Below are minimum direct gap and mean nearest-neighbour distance of 13 films that contain zinc, all computed with PBEsol using VASP 6.6.1.

```
crystal,crystal structure,film,minimum direct gap (eV),mean nearest-neighbour distance (Å)
HfZnO3(11-20),R3c,10.6 Å,2.930,1.96
Mg3Zn2O5(010),Immm,8.5 Å,2.467,2.10
MgZn2CdS4(11-20),R3m,5.9 Å,2.441,2.31
MgZnCd2S4(11-20),P3m1,6.0 Å,2.360,2.38
ZnCdSeS(11-20),P3m1,8.1 Å,1.975,2.36
Zn2TeSe(11-20),R3m,6.2 Å,1.777,2.45
ZnP2(001),–,"14 Å, P at the surface",1.749,2.22
ZnSe(110),zinc blende,12.2 Å,1.704,2.41
MgZn2O3(010),Imm2,14.5 Å,1.603,1.94
ZnSiP2(110),I-42d,3.8 Å,1.492,2.20
MgZnCd2O4(11-20),P3m1,6.8 Å,0.961,2.00
CaZn2P2(10-11),P-3m1,6.1 Å,0.945,2.42
ZnPbPN(11-20),P3m1,3.8 Å,0.604,2.06
```

In this set, the minimum direct gap does not follow the mean nearest-neighbour distance in any clear way. With 2.45 Å, Zn2TeSe(11-20) tops the table in mean nearest-neighbour distance. At the bottom is MgZn2O3(010), with 1.94 Å. Similar mean nearest-neighbour distance, different minimum direct gap: HfZnO3(11-20) has 1.96 Å and 2.930 eV, MgZn2O3(010) has 1.94 Å and 1.603 eV.